This report covers 10 crystals that contain tantalum. For each of them I calculated the bulk modulus, band gap, effective hole mass and Young's modulus with PBEsol in the unnamed code, and the table gives the values.

| crystal | bulk modulus (GPa) | band gap (eV) | hole mass (mₑ) | Young's modulus (GPa) |
|---|---|---|---|---|
| SrTaNO2 (I4/mcm) | 191.10 | 0.8 | 0.38 | 313 |
| Li2TaNbSe6 (R3) | 49.33 | 0.5 | 0.35 | 36 |
| Ba2Sr3Ta2Nb2O15 (P3m1) | 129.95 | 3.1 | 1.44 | 98 |
| TaCu3SeS3 (R3m) | 44.21 | 1.8 | 0.68 | 68 |
| TaNb3Ga4O16 (I-42m) | 180.90 | 1.8 | 1.24 | 136 |
| ScTaO4 (Pnc2) | 181.13 | 3.6 | 2.51 | 197 |
| YScTa2O8 (C2) | 169.16 | 3.8 | 1.98 | 186 |
| Ta2Zn3CdN6 (C2) | 113.58 | 1.4 | 1.23 | 105 |
| TaNbAg2O6 (R-3) | 194.57 | 1.4 | 1.64 | 183 |
| TaCu3S4 (P-43m) | 45.13 | 1.9 | 0.76 | 70 |

The effective hole mass ranges from 0.35 mₑ for Li2TaNbSe6 to 2.51 mₑ for ScTaO4. I see a general tendency for a larger band gap to go with a larger effective hole mass. The trend fails for TaCu3S4 and TaNbAg2O6. TaCu3S4 leads in band gap, 1.9 eV to 1.4 eV, and yet its effective hole mass of 0.76 mₑ is smaller than the 1.64 mₑ of TaNbAg2O6. The mean effective hole mass differs between the two groups, at 1.53 mₑ for the 6 crystals that contain oxygen and 0.76 mₑ for all others.